In a series of VASP calculations with PBE+U, the maximum atomic spin moment and formation energy were determined for 10 crystals of three elements, and the table summarizes the outcome. No calculation was needed for the mean atomic mass, which is obtained directly from the chemical formula.

| crystal | structure | max. spin moment of an atom (μB) | formation energy (eV/atom) | mean atomic mass (u) |
|---|---|---|---|---|
| KCr2O4 | Pnma | 2.9 | -2.10 | 30 |
| Na2Co2O3 | P2_1/c | 2.6 | -1.43 | 30 |
| V2Cd4O7 | Cmce | 1.9 | -1.67 | 51 |
| GdMg8In4 | C2/m | 7.0 | -0.11 | 62 |
| NiBiO3 | P-1 | 1.8 | -1.37 | 63 |
| Gd6Zn16Cu7 | I-42m | 7.0 | -0.28 | 84 |
| EuPt2B | P6_222 | 6.7 | -0.72 | 138 |
| EuAu4Si2 | P4_2/mmc | 6.7 | -0.41 | 142 |
| Gd2Zr3Ir3 | P6_3/mcm | 7.0 | -0.57 | 146 |
| Gd3Ag4Pb4 | C2/m | 7.0 | -0.30 | 157 |

If only the 4 crystals that contain oxygen are considered, the average maximum atomic spin moment is 2.3 μB, whereas the other crystals give an average of 6.9 μB. On the whole, the maximum atomic spin moment is larger where the formation energy is higher, even if not every pair of crystals follows this pattern. One pair that departs from this trend is NiBiO3 and KCr2O4. Although the formation energy of NiBiO3 is higher (-1.37 eV/atom compared with -2.10 eV/atom), its maximum atomic spin moment of 1.8 μB is smaller than the 2.9 μB found for KCr2O4.